What follows is a table of effective hole mass and band gap for 6 crystals of four elements, computed with PW91 in GPAW. The mean atomic mass is not a result of the calculations. It follows directly from the formula. The band gaps from PW91 usually fall below measured values.

```
crystal            hole mass (mₑ)  mean atomic mass (u)  band gap (eV)
Y2ScAlO6 (P4/mmm)             0.8                    35          2.451
Y2AlGaO6 (R-3)                1.0                    37          4.595
TiPbSO2 (P4mm)                0.5                    64          1.043
KNaTa2O6 (R3)                 4.2                    52          4.480
MgZnGa4O8 (F-43m)             2.2                    35          2.639
Al4Sb2AsP (Pm)                0.3                    57          0.752
```

Of the crystals in the table, KNaTa2O6 has the largest effective hole mass (4.2 mₑ) and Al4Sb2AsP the smallest effective hole mass (0.3 mₑ). The effective hole mass and the band gap mostly move together in this table, with a larger effective hole mass usually meaning a larger band gap. Compare KNaTa2O6 with Y2AlGaO6: the effective hole mass is 4.2 mₑ for KNaTa2O6 and 1.0 mₑ for Y2AlGaO6, so KNaTa2O6 has the larger effective hole mass. Even so, its band gap of 4.480 eV is smaller than the 4.595 eV of Y2AlGaO6. The 3 crystals that contain aluminium have a mean effective hole mass of 0.7 mₑ, the others one of 2.3 mₑ.